## Volume per atom and formation energy of crystals that contain lanthanum

This table holds the calculated volume per atom and formation energy of 7 crystals that contain lanthanum. The calculations were done in the unnamed plane-wave code at the r2SCAN level. Unlike the other columns, the mean atomic mass is simply worked out from the formula.

| crystal | structure | mean atomic mass (u) | volume per atom (Å³) | formation energy (eV/atom) |
|---|---|---|---|---|
| La7Ni3 | P6_3mc | 115 | 28.45 | −0.21 |
| Sr3LaSi8 | R32 | 52 | 23.12 | −0.44 |
| LaMg2Zn2 | I4/mmm | 64 | 22.97 | −0.26 |
| LaAl3Pd2 | P6/mmm | 72 | 18.58 | −0.88 |
| La2YH6F3 | R-3m | 36 | 16.31 | −1.82 |
| KLaHf2O6 | Pmm2 | 63 | 13.90 | −3.54 |
| La2ScInO6 | P2_1/c | 53 | 13.69 | −3.32 |

The volume per atom is largest for La7Ni3 (28.45 Å³) and smallest for La2ScInO6 (13.69 Å³). In most cases, the crystal with the larger volume per atom also has the higher formation energy. Sr3LaSi8 and LaMg2Zn2 go against this tendency. With a volume per atom of 23.12 Å³, Sr3LaSi8 is above LaMg2Zn2 (22.97 Å³), while the formation energy of Sr3LaSi8, −0.44 eV/atom, is lower than that of LaMg2Zn2, −0.26 eV/atom.